## Results for crystals of space group P3m1: minimum direct gaps

Calculations with LDA+SOC in GPAW provided the minimum direct gaps of 9 crystals of space group P3m1, which are listed in the table below. The structures were taken from an earlier relaxation with rev-vdW-DF2. The mean atomic mass follows from the chemical formula, so it does not depend on the calculations.

| crystal | minimum direct gap (eV) | mean atomic mass (u) |
|---|---|---|
| GeIBr | 1.8 | 93.1 |
| WMo3Se7S | 0.8 | 88.0 |
| ScGe2SbSe5 | 0.4 | 78.5 |
| TiAsI | 0.4 | 83.2 |
| Zn2GeS3 | 1.3 | 49.9 |
| AlGe2SbSe5 | 0.3 | 76.5 |
| Zn2GeSe3 | 1.0 | 73.4 |
| Zn2GeTe3 | 0.6 | 97.7 |
| WMo3Te5Se3 | 0.7 | 112.2 |

The mean atomic mass and the minimum direct gap show no clear relation in this table. The minimum direct gap falls steadily along the series Zn2GeS3 1.3 eV, Zn2GeSe3 1.0 eV, Zn2GeTe3 0.6 eV, in which one element descends its group of the periodic table.